### Crystals with the rock-salt structure compared by minimum direct gaps

Calculated values only: minimum direct gaps of 16 crystals with the rock-salt structure, obtained with GPAW at the HSE06@PBE level. Structures used here were first relaxed at the PBE level. The column for mean atomic mass is taken from the formula of each crystal.

| crystal | mean atomic mass (u) | minimum direct gap (eV) |
|---|---|---|
| TlI | 165.6 | 2.72 |
| BaS | 84.7 | 3.28 |
| NaCl | 29.2 | 6.28 |
| LiF | 13.0 | 11.04 |
| AgBr | 93.9 | 3.51 |
| CsI | 129.9 | 4.76 |
| RbCl | 60.5 | 6.12 |
| KF | 29.0 | 8.09 |
| NaBr | 51.4 | 5.15 |
| GaN | 41.9 | 3.39 |
| SrSe | 83.3 | 3.77 |
| RbI | 106.2 | 4.67 |
| BaTe | 132.5 | 2.72 |
| CsCl | 84.2 | 6.12 |
| LiI | 66.9 | 5.19 |
| AlN | 20.5 | 6.83 |

Crystals with a larger minimum direct gap mostly have a lower mean atomic mass, though not in every case. Compare CsCl with GaN. The minimum direct gap of CsCl is 6.12 eV, that of GaN 3.39 eV, and yet the mean atomic mass of CsCl (84.2 u) is higher than that of GaN (41.9 u).